A table of 15 crystals of space group P4/mmm is given below, with the mean nearest-neighbour distance, formation energy, maximum zone-centre phonon frequency without LO shift and minimum optical phonon frequency of each. These quantities were computed with SevenNet-l3i5, and SevenNet was used for the calculations.

```
crystal     mean nearest-neighbour distance (Å)  formation energy (eV/atom)  max. phonon at Γ, no LO shift (cm⁻¹)  min. optical phonon at Γ (cm⁻¹)
Sr2CaTa3O9                               2.1886                      −2.830                                 645.2                           −87.50
HfTi2Pb3O9                               2.1528                      −2.362                                 702.2                          −225.92
SrAl2SnO6                                2.0246                      −2.255                                 795.0                          −229.44
SrCaCu2O4                                2.1099                      −1.749                                 527.0                           105.29
ZrSn2PbO6                                2.2772                      −1.466                                 743.1                          −223.16
Mg6TeSe2S3                               2.6568                      −1.181                                 292.2                           −89.38
BaCaW2S6                                 2.5735                      −0.815                                 510.1                           −87.92
Ti2SnPbSe6                               2.7003                      −0.600                                 241.5                          −108.44
TiAlCo2                                  2.5273                      −0.597                                 293.8                           148.32
HfMo3N4                                  2.1493                      −0.508                                 569.3                          −333.84
Ga4AgPt                                  2.6412                      −0.179                                 183.1                            12.64
ZnRu2Ge                                  2.6248                      −0.100                                 224.5                            80.17
HfFe2W                                   2.6286                      −0.073                                 213.9                            63.91
NbRuN2                                   2.1882                      −0.041                                 300.1                          −237.97
InAgSe                                   2.8359                       0.058                                 144.9                           −36.20
```

The lowest formation energy in this set, −2.830 eV/atom, belongs to Sr2CaTa3O9, and the highest formation energy, 0.058 eV/atom, belongs to InAgSe. It can be seen that formation energy and maximum zone-centre phonon frequency without LO shift mostly run in opposite directions: the crystals with a higher formation energy usually have a lower maximum zone-centre phonon frequency without LO shift. The trend does not hold everywhere. Compared with Mg6TeSe2S3, HfMo3N4 has a higher formation energy (−0.508 eV/atom against −1.181 eV/atom), but its maximum zone-centre phonon frequency without LO shift is higher (569.3 cm⁻¹ against 292.2 cm⁻¹). For the 5 crystals that contain oxygen, the formation energy averages −2.132 eV/atom. The remaining crystals average −0.404 eV/atom. A negative entry in this phonon table should be read as an imaginary frequency. When an imaginary frequency is found, the structure is taken to be unstable in this form. Calculations of this kind do not show whether all of these crystals can be made. Some of them exist only on paper.